Maximum atomic spin moments of crystals of space group P-62m, calculated values

The following table gives maximum atomic spin moments for 7 crystals of space group P-62m. The values were obtained from WC calculations performed with FLEUR. The geometries were not optimised in these runs but taken from relaxations performed with PBE. The mean atomic mass requires no calculation beyond the formula and is given for reference.

```
crystal      max. spin moment of an atom (μB)  mean atomic mass (u)
GdInAu                                    7.0                156.35
Fe3Pt3SbAs2                               2.6                113.82
FePtAs                                    2.7                108.62
MnAuP                                     3.8                 94.29
Ti3Co3Si2Ge                               0.0                 49.91
MnNiP                                     2.4                 48.20
Ti3V3Si2Ge                                0.4                 47.25
```

In terms of maximum atomic spin moment, GdInAu (7.0 μB) and Ti3Co3Si2Ge (0.0 μB) mark the two ends of the range. As a rule, though not without exception, the crystals with a higher mean atomic mass also show a larger maximum atomic spin moment. The tendency does not hold for Fe3Pt3SbAs2 compared with MnAuP. Although the mean atomic mass of Fe3Pt3SbAs2 is higher, 113.82 u as opposed to 94.29 u, its maximum atomic spin moment of 2.6 μB is smaller than the 3.8 μB of MnAuP.